# Crystals that contain carbon: mean nearest-neighbour distance and effective electron mass

In SIESTA, with WC, the mean nearest-neighbour distance and effective electron mass were calculated for 16 crystals that contain carbon, and the table reports the results. Mean atomic masses in the table follow directly from the formulas and are not results of the calculations.

```json
[
  {"crystal": "SnC", "structure": "zinc blende", "mean nearest-neighbour distance (Å)": 2.20, "mean atomic mass (u)": 65, "electron mass (mₑ)": 0.08},
  {"crystal": "HfSiC2", "structure": "P3m1", "mean nearest-neighbour distance (Å)": 1.96, "mean atomic mass (u)": 58, "electron mass (mₑ)": 0.34},
  {"crystal": "Mg2Ag2CS", "structure": "P4mm", "mean nearest-neighbour distance (Å)": 2.25, "mean atomic mass (u)": 51, "electron mass (mₑ)": 0.11},
  {"crystal": "Ag2CO3", "structure": "P2_1/m", "mean nearest-neighbour distance (Å)": 1.61, "mean atomic mass (u)": 46, "electron mass (mₑ)": 0.77},
  {"crystal": "GeC", "structure": "zinc blende", "mean nearest-neighbour distance (Å)": 1.99, "mean atomic mass (u)": 42, "electron mass (mₑ)": 0.32},
  {"crystal": "ZrSiC2", "structure": "P6_3mc", "mean nearest-neighbour distance (Å)": 1.98, "mean atomic mass (u)": 36, "electron mass (mₑ)": 0.46},
  {"crystal": "ZrSiC2", "structure": "P3m1", "mean nearest-neighbour distance (Å)": 1.96, "mean atomic mass (u)": 36, "electron mass (mₑ)": 0.24},
  {"crystal": "Na2PdC2", "structure": "P-3m1", "mean nearest-neighbour distance (Å)": 1.97, "mean atomic mass (u)": 35, "electron mass (mₑ)": 0.22},
  {"crystal": "TiC", "structure": "zinc blende", "mean nearest-neighbour distance (Å)": 2.04, "mean atomic mass (u)": 30, "electron mass (mₑ)": 0.50},
  {"crystal": "SnC2O6", "structure": "C2", "mean nearest-neighbour distance (Å)": 1.46, "mean atomic mass (u)": 27, "electron mass (mₑ)": 0.67},
  {"crystal": "ZrSi5C6", "structure": "P3m1", "mean nearest-neighbour distance (Å)": 1.92, "mean atomic mass (u)": 25, "electron mass (mₑ)": 0.72},
  {"crystal": "ZnCO3", "structure": "R-3c", "mean nearest-neighbour distance (Å)": 1.46, "mean atomic mass (u)": 25, "electron mass (mₑ)": 0.70},
  {"crystal": "TiSiC2", "structure": "P6_3mc", "mean nearest-neighbour distance (Å)": 1.94, "mean atomic mass (u)": 25, "electron mass (mₑ)": 0.67},
  {"crystal": "Na2Mg2CS", "structure": "P4mm", "mean nearest-neighbour distance (Å)": 2.46, "mean atomic mass (u)": 23, "electron mass (mₑ)": 0.16},
  {"crystal": "AlCuC2O6", "structure": "R-3", "mean nearest-neighbour distance (Å)": 1.46, "mean atomic mass (u)": 21, "electron mass (mₑ)": 1.21},
  {"crystal": "Li2Mg2CS", "structure": "P4mm", "mean nearest-neighbour distance (Å)": 2.22, "mean atomic mass (u)": 18, "electron mass (mₑ)": 0.19}
]
```

Crystals with a larger mean nearest-neighbour distance mostly have a smaller effective electron mass. Compare TiC and ZrSiC2 (P3m1). Although the mean nearest-neighbour distance of TiC is larger (2.04 Å against 1.96 Å), its effective electron mass (0.50 mₑ) is larger than the 0.24 mₑ of ZrSiC2 (P3m1). Averaged over the 4 crystals that contain oxygen, the effective electron mass comes to 0.84 mₑ. For the others the mean is 0.33 mₑ.